### Computed minimum direct gap and ionisation energy for a set of films with (010) faces

The table below lists the minimum direct gap and ionisation energy of 15 films with (010) faces, all calculated with PBE+D3 in VASP. The crystal structures used here had been relaxed beforehand with PBE.

```
crystal               crystal structure                     film  minimum direct gap (eV)  ionisation energy (eV)
BaPSe3(010)                      P2_1/c                    8.1 Å                      0.2                     4.3
Al5Ga5In5Sb6As9(010)                  –  10 Å, Sb at the surface                      0.4                     4.4
Cd2SnO4(010)                       Pbam                   10.1 Å                      0.7                     5.9
AlGaIn3As3N2(010)                    Cm                    7.8 Å                      0.7                     5.0
Si4GeC3(010)                         Cm                    8.1 Å                      0.8                     4.8
GeSnO4(010)                        Cmmm                   13.3 Å                      0.9                     7.4
AlGaInAs3(010)                        –  10 Å, As at the surface                      0.9                     5.0
Al5Ga5In5As9P6(010)                   –   10 Å, P at the surface                      1.0                     5.1
Al3InSb2P2(010)                      Cm                   10.6 Å                      1.0                     5.1
Mg2ZnCdO4(010)                     Amm2                   12.0 Å                      1.1                     5.5
Si2GeN4(010)                     P2_1/m                    6.0 Å                      1.5                     6.2
SiGeN2O(010)                         Cm                    7.5 Å                      1.6                     6.4
AlGa2P3(010)                       Imm2                   11.7 Å                      1.8                     5.5
LiInSe2(010)                     Pna2_1                    8.6 Å                      1.9                     6.0
SiGeO4(010)                      P2_1/c                    8.7 Å                      2.8                     8.4
```

- The two ends of the range in minimum direct gap are marked by SiGeO4(010), with 2.8 eV, and by BaPSe3(010), with 0.2 eV.
- The ionisation energy and the minimum direct gap broadly rise together. Where the ionisation energy is higher, the minimum direct gap is usually larger too.
- The trend does not hold for every pair. For GeSnO4(010) the ionisation energy is 7.4 eV, higher than the 5.5 eV of AlGa2P3(010), but the minimum direct gap of GeSnO4(010) is 0.9 eV, which is smaller than the 1.8 eV found for AlGa2P3(010).